Worked example: the elastic constant C12 and maximum zone-centre phonon frequency without LO shift of crystals of space group P4/mmm

For 11 crystals of space group P4/mmm, the elastic constant C12 and maximum zone-centre phonon frequency without LO shift were computed with SevenNet-0. The program used was SevenNet 0.13.0. The table summarises the results.

```
crystal	C12 (GPa)	max. phonon at Γ, no LO shift (cm⁻¹)
Sc2InBN4	48	1098.39
Sr3HfSn2O9	75	746.23
LaYNi2O6	82	553.43
Sr2TaFeO6	88	712.23
Sr2ZrIrO6	93	726.73
TiAl	94	256.15
CoRuBi2O6	124	599.66
Al2CuPtRu2	162	369.84
LaTiTeO2	195	343.93
AlRu2Mo	244	283.29
Fe2PtRu	310	270.76
```

The table suggests an inverse connection between maximum zone-centre phonon frequency without LO shift and elastic constant C12. Crystals with a higher maximum zone-centre phonon frequency without LO shift usually show a lower elastic constant C12. Not every crystal fits this picture. For LaTiTeO2 the maximum zone-centre phonon frequency without LO shift is 343.93 cm⁻¹, which is higher than the 256.15 cm⁻¹ of TiAl, but for TiAl the elastic constant C12 is 94 GPa, and that of LaTiTeO2, 195 GPa, is higher. It is useful to divide the table into two groups. For the 4 crystals that contain ruthenium, the mean elastic constant C12 is 210 GPa. For the other crystals it is 96 GPa. Of the crystals in the table, Fe2PtRu has the highest elastic constant C12, 310 GPa, and Sc2InBN4 has the lowest, 48 GPa.